The following table presents calculated values of the band gap and density for 10 crystals that contain hafnium. The calculations were performed in VASP 6.6.1 with rSCAN.

```
crystal              band gap (eV)  density (g/cm³)
HfTa (P-3m1)                   0.0             14.8
ZrHfO4 (R-3m)                  4.0              8.6
Hf3Ti2O10 (I4/mmm)             1.7              8.7
HfV3Si8 (Amm2)                 0.0              5.6
Ba3Zr2HfO9 (P-3m1)             3.8              6.9
ZrHfPb2Se6 (Cm)                1.1              6.0
Hf2W3N5 (I4/mmm)               0.0             15.2
Ba2SrHf3O9 (P4/mmm)            4.2              8.1
Hf2SnO6 (Immm)                 2.6              9.9
HfSiC2 (R3m)                   1.6              7.3
```

Within this table, the density and the band gap show no clear relation to each other. The 5 crystals that contain oxygen have a mean band gap of 3.3 eV, against 0.5 eV for the remaining crystals.